### Calculated formation energies of crystals of space group P3m1 that contain carbon

We look at 9 crystals of space group P3m1 that contain carbon. The table gives their formation energies. The values were calculated in GPAW 26.7.0 with PBE. Unlike the other values, the mean atomic mass follows directly from the formula.

```
crystal	mean atomic mass (u)	formation energy (eV/atom)
GeSiC2	31	0.088
Si3Ge2C3	33	0.237
Si2SnC3	35	0.234
NbV5C3N3	35	-0.719
NbV2BC2	38	-0.453
Sn3CO8	41	-0.957
SiGe4C3	44	0.374
Al2CdGeC	50	0.205
Nb2CN	53	-0.383
```

Is the mean atomic mass related to the formation energy here? The table shows no clear link. On average, the formation energy is 0.233 eV/atom for the crystals that contain silicon, of which there are 4. It is -0.461 eV/atom for the rest.